What follows is a table of 11 crystals that contain magnesium, each given with its density of states near the Fermi level and formation energy. None of these figures was measured: they come from calculations with PBE, carried out in VASP.

```
crystal      structure  DOS within 0.2 eV of the Fermi level (states/eV per atom)  formation energy (eV/atom)
Mg7Hf            Fm-3m                                                       0.89                      0.0920
LiMg2              R32                                                       0.45                     -0.0305
Ca2LiMg        Heusler                                                       1.10                     -0.0323
Mg2Ni3Pd3N2       P4mm                                                       0.65                     -0.1226
MgZn2Ni         P4/mmm                                                       0.40                     -0.1540
MgFePd            Imma                                                       0.62                     -0.1978
CaLi4MgSn2        R-3m                                                       0.14                     -0.4096
LiMgAuPd         F-43m                                                       0.33                     -0.5341
Lu4MgZnPd2        R-3m                                                       0.53                     -0.5472
MgRuO3             R-3                                                       0.37                     -1.6223
Mg2CuGeO4           Cm                                                       0.34                     -1.6708
```

As a rule, though not without exceptions, the formation energy rises with the density of states near the Fermi level. The tendency does not hold everywhere. For MgRuO3, the density of states near the Fermi level is 0.37 states/eV per atom, above the 0.14 states/eV per atom of CaLi4MgSn2, but the formation energy of MgRuO3, -1.6223 eV/atom, is lower than that of CaLi4MgSn2, -0.4096 eV/atom. Among these crystals, Ca2LiMg has the highest density of states near the Fermi level, at 1.10 states/eV per atom, and CaLi4MgSn2 the lowest, at 0.14 states/eV per atom.